For 13 crystals of space group P4/mmm, the table gives the bulk modulus, density and Young's modulus as calculated with PET-OMAD-S. The calculations were run in UPET 0.3.1. I added the mean atomic mass for comparison. It comes from the formula, not from the calculations.

| crystal | mean atomic mass (u) | bulk modulus (GPa) | density (g/cm³) | Young's modulus (GPa) |
|---|---|---|---|---|
| Ca6SbPCl6 | 43.3 | 38.59 | 2.6 | 62 |
| Ti2FeRe | 84.4 | 200.93 | 10.3 | 210 |
| TaAsP | 95.6 | 160.31 | 10.5 | 245 |
| Al2RhRu | 64.5 | 196.72 | 8.2 | 274 |
| CdSnTeSe | 109.4 | 53.57 | 6.8 | 64 |
| NaYBi6 | 170.7 | 50.95 | 9.7 | 38 |
| Al4CuRh | 45.7 | 111.11 | 4.7 | 134 |
| Zn4InAs3 | 75.1 | 47.78 | 6.3 | 39 |
| Sc2AlInN4 | 36.0 | 193.95 | 5.5 | 318 |
| TiNb2Ru3 | 89.5 | 230.29 | 9.9 | 185 |
| Mg4SiSn | 40.7 | 46.34 | 2.9 | 72 |
| BaSrAl8 | 44.1 | 50.89 | 3.3 | 53 |
| MgZnCu6 | 58.9 | 118.31 | 8.0 | 131 |

There is a general tendency for the Young's modulus and the bulk modulus to rise together, though not in every case. This does not hold for Ca6SbPCl6 and NaYBi6. Although Ca6SbPCl6 has a higher Young's modulus, 62 GPa against 38 GPa, its bulk modulus of 38.59 GPa is lower than the 50.95 GPa of NaYBi6. A further case is Sc2AlInN4 compared with TiNb2Ru3. Their Young's modulus values are 318 GPa and 185 GPa, so the higher Young's modulus belongs to Sc2AlInN4, while their bulk modulus values are 193.95 GPa and 230.29 GPa, which means the bulk modulus of Sc2AlInN4 is lower. Of all the crystals here, Sc2AlInN4 has the highest Young's modulus (318 GPa), while NaYBi6 has the lowest (38 GPa).